## Computed minimum direct gap and density for crystals of three elements

Here are 14 crystals of three elements, each with its minimum direct gap and density as calculated using LDA in CP2K 2026.2.

| crystal | minimum direct gap (eV) | density (g/cm³) |
|---|---|---|
| Al5BiSb4 (R3m) | 1.16 | 4.78 |
| Al2SbAs (Pmn2_1) | 0.93 | 4.13 |
| Al2SbAs (P-4m2) | 0.81 | 4.12 |
| CaAs2O6 (P-31m) | 3.89 | 4.67 |
| LaScO3 (cubic perovskite) | 2.59 | 6.04 |
| MgCdCl4 (P2/c) | 3.67 | 3.47 |
| SnSeS (P6_3mc) | 0.82 | 5.54 |
| Zn7GeO8 (Cm) | 1.03 | 6.69 |
| NaAlTe2 (I4/mcm) | 1.17 | 4.61 |
| SiPbP2 (R3m) | 1.13 | 4.93 |
| MgZn3Te4 (P3m1) | 1.35 | 5.29 |
| Y2C3N6 (C2/m) | 2.49 | 3.73 |
| Mg6Te5Se (P3m1) | 1.78 | 3.75 |
| InAlN2 (I-42d) | 1.57 | 5.67 |

- Plotting the density against the minimum direct gap for these crystals would give a scatter with no clear trend.
- No crystal in the table has a density above that of Zn7GeO8, which comes to 6.69 g/cm³, and none falls below that of MgCdCl4, at 3.47 g/cm³.
- A similar minimum direct gap need not mean a similar density. Al2SbAs (P-4m2) and SnSeS are all but level on minimum direct gap, at 0.81 eV and 0.82 eV, but their density comes to 4.12 g/cm³ and 5.54 g/cm³ respectively.